Computed electron affinity and band gap of films that contain magnesium

Below are electron affinity and band gap for 9 films that contain magnesium. Every value comes from PBEsol calculations done in VASP 6.6.1. Structures were relaxed beforehand with PBE.

| crystal | crystal structure | film | electron affinity (eV) | band gap (eV) |
|---|---|---|---|---|
| Sr2MgB2O6(100) | C2/m | 12.0 Å | 1.08 | 3.364 |
| Mg2SiSnN4(100) | I-4 | 4.7 Å | 3.73 | 0.721 |
| CaMgF4(010) | Cmmm | 10.7 Å | 2.45 | 5.567 |
| Mg2As2O7(110) | C2/m | 15.5 Å | 4.43 | 3.180 |
| Mg2Ti3O8(100) | C2/m | 9.7 Å | 3.11 | 3.048 |
| MgZn3O4(10-10) | – | 11 Å, Mg at the surface | 3.96 | 1.179 |
| Mg4Te3Se(11-20) | P3m1 | 11.3 Å | 3.46 | 2.408 |
| MgZnCdO3(11-20) | P3m1 | 10.1 Å | 4.50 | 1.016 |
| MgCdTe2(11-20) | P3m1 | 7.0 Å | 3.60 | 2.071 |

Of all entries, MgZnCdO3(11-20) comes out with the largest electron affinity (4.50 eV) and Sr2MgB2O6(100) with the smallest electron affinity (1.08 eV). Set side by side, electron affinity and band gap mostly run against each other, a larger electron affinity going with a smaller band gap. An exception is Mg2As2O7(110) against MgCdTe2(11-20). Its electron affinity is larger (4.43 eV against 3.60 eV), yet its band gap is larger (3.180 eV against 2.071 eV). The electron affinity of Mg2As2O7(110) is 4.43 eV, close to the 4.50 eV of MgZnCdO3(11-20), yet the band gap is 3.180 eV for one and 1.016 eV for the other.